# Calculated minimum optical phonon frequency, shear modulus and formation energy of crystals that contain indium

For 8 crystals that contain indium, we calculated the minimum optical phonon frequency, shear modulus and formation energy using SevenNet-l3i5 as implemented in SevenNet, and the results are collected here.

```
crystal,min. optical phonon at Γ (cm⁻¹),shear modulus (GPa),formation energy (eV/atom)
Ga4InSb5 (Imm2),36.43,16.3,-0.13
RbIn6Ni4 (P-6m2),45.28,17.1,-0.01
In4SeS5 (C2),42.76,17.2,-0.50
In3AgAs2Se2 (P-4m2),32.38,17.3,-0.34
InTlSeS (R3m),41.27,17.5,-0.52
ScInO3 (cubic perovskite),-214.05,30.6,-1.80
Eu3In2O5F2 (I4/mmm),-109.23,33.7,-2.44
AlInO3 (cubic perovskite),-181.17,85.8,-1.85
```

As a general tendency, the shear modulus is lower in crystals whose formation energy is higher. For RbIn6Ni4 and Ga4InSb5 the pattern is reversed: RbIn6Ni4 leads in formation energy (-0.01 eV/atom against -0.13 eV/atom), yet its shear modulus is higher (17.1 GPa against 16.3 GPa). AlInO3 shows the highest shear modulus in the table, at 85.8 GPa, while Ga4InSb5 shows the lowest, at 16.3 GPa.

Negative entries in the table of phonon frequencies stand for imaginary frequencies. Where they occur, the structure is not stable in the form considered.